The table lists change in volume per atom and maximum gap near the Fermi level for 6 lead-doped crystals, calculated with r2SCAN in the unnamed code.

```json
[
  {"crystal": "AlSb", "crystal structure": "zinc blende", "defect": "Pb-doped, cell of 54 atoms", "change in volume (%)": 1.299, "max. gap near the Fermi level (eV)": 0.4},
  {"crystal": "GaIn2AsP2", "crystal structure": "Cm", "defect": "Pb-doped, cell of 36 atoms", "change in volume (%)": 1.382, "max. gap near the Fermi level (eV)": 0.4},
  {"crystal": "InAgS2", "crystal structure": "I-42d", "defect": "Pb-doped, cell of 32 atoms", "change in volume (%)": 1.459, "max. gap near the Fermi level (eV)": 0.6},
  {"crystal": "AlAs", "crystal structure": "zinc blende", "defect": "Pb-doped, cell of 54 atoms", "change in volume (%)": 1.529, "max. gap near the Fermi level (eV)": 0.9},
  {"crystal": "La2ScInO6", "crystal structure": "P2_1/c", "defect": "Pb-doped, cell of 40 atoms", "change in volume (%)": 1.982, "max. gap near the Fermi level (eV)": 1.9},
  {"crystal": "AlCuS2", "crystal structure": "I-42d", "defect": "Pb-doped, cell of 32 atoms", "change in volume (%)": 3.522, "max. gap near the Fermi level (eV)": 1.7}
]
```

On the whole, change in volume per atom follows maximum gap near the Fermi level: the larger the maximum gap near the Fermi level, the larger the change in volume per atom, with exceptions. One exception: the maximum gap near the Fermi level of Pb-doped La2ScInO6 is larger than that of Pb-doped AlCuS2, 1.9 eV against 1.7 eV, yet its change in volume per atom, 1.982 %, is smaller than 3.522 %.